Calculated electron affinity, ionisation energy and band gap of single layers

Calculated values of electron affinity, ionisation energy and band gap are reported here for 7 single layers. All calculations used r2SCAN+rVV10 as implemented in VASP. Structures used here come from an earlier relaxation with r2SCAN+D3(BJ).

```
crystal   electron affinity (eV)  ionisation energy (eV)  band gap (eV)
As2O3                       1.83                     6.3          4.461
SnO                         2.45                     5.8          3.376
Ge3As2P                     3.79                     5.7          1.893
Zr3Se2S4                    5.22                     6.5          1.253
Tl2O                        3.86                     5.1          1.195
HfSe2                       4.93                     5.9          0.980
Hf2TiSe6                    5.35                     5.7          0.344
```

Crystals with a larger electron affinity tend to have a smaller band gap. Compared with Tl2O, Zr3Se2S4 has a larger electron affinity (5.22 eV against 3.86 eV) but a larger band gap (1.253 eV against 1.195 eV), contrary to the tendency.